For 10 crystals of four elements, the maximum atomic spin moments were calculated with the unnamed code at the PBEsol level and are given in the table. Before the calculations, the structures were relaxed using PBE. Values of the mean atomic mass follow from the composition and were not obtained from the calculations.

```json
[
  {"crystal": "MgNiPd2O4", "structure": "C2/m", "mean atomic mass (u)": 45.0, "max. spin moment of an atom (μB)": 0.000},
  {"crystal": "NaLaRu2O6", "structure": "Fm-3m", "mean atomic mass (u)": 46.0, "max. spin moment of an atom (μB)": 0.753},
  {"crystal": "CdCu2GeO4", "structure": "P-3m1", "mean atomic mass (u)": 47.0, "max. spin moment of an atom (μB)": 0.188},
  {"crystal": "BaCu2GeO4", "structure": "P-3m1", "mean atomic mass (u)": 50.1, "max. spin moment of an atom (μB)": 0.121},
  {"crystal": "Ba2TiRuO6", "structure": "Fm-3m", "mean atomic mass (u)": 52.0, "max. spin moment of an atom (μB)": 1.052},
  {"crystal": "MnFeCoNi", "structure": "P4mm", "mean atomic mass (u)": 57.1, "max. spin moment of an atom (μB)": 3.209},
  {"crystal": "BaLaRu2O6", "structure": "Fm-3m", "mean atomic mass (u)": 57.4, "max. spin moment of an atom (μB)": 0.806},
  {"crystal": "MnCoNiCu", "structure": "P4mm", "mean atomic mass (u)": 59.0, "max. spin moment of an atom (μB)": 2.449},
  {"crystal": "MnFeNiPt", "structure": "Pmm2", "mean atomic mass (u)": 91.1, "max. spin moment of an atom (μB)": 3.419},
  {"crystal": "CaMnBiAs", "structure": "I4/mmm", "mean atomic mass (u)": 94.7, "max. spin moment of an atom (μB)": 3.452}
]
```

CaMnBiAs has the largest maximum atomic spin moment (3.452 μB) and MgNiPd2O4 the smallest (0.000 μB). Crystals with a higher mean atomic mass mostly also have a larger maximum atomic spin moment. The trend is broken by BaCu2GeO4 and NaLaRu2O6. With 50.1 u, BaCu2GeO4 has a higher mean atomic mass than NaLaRu2O6 with 46.0 u, but the maximum atomic spin moment of BaCu2GeO4 (0.121 μB) is smaller than that of NaLaRu2O6 (0.753 μB). Averaged over the 6 crystals that contain oxygen, the maximum atomic spin moment is 0.487 μB, compared with 3.132 μB for the remaining crystals.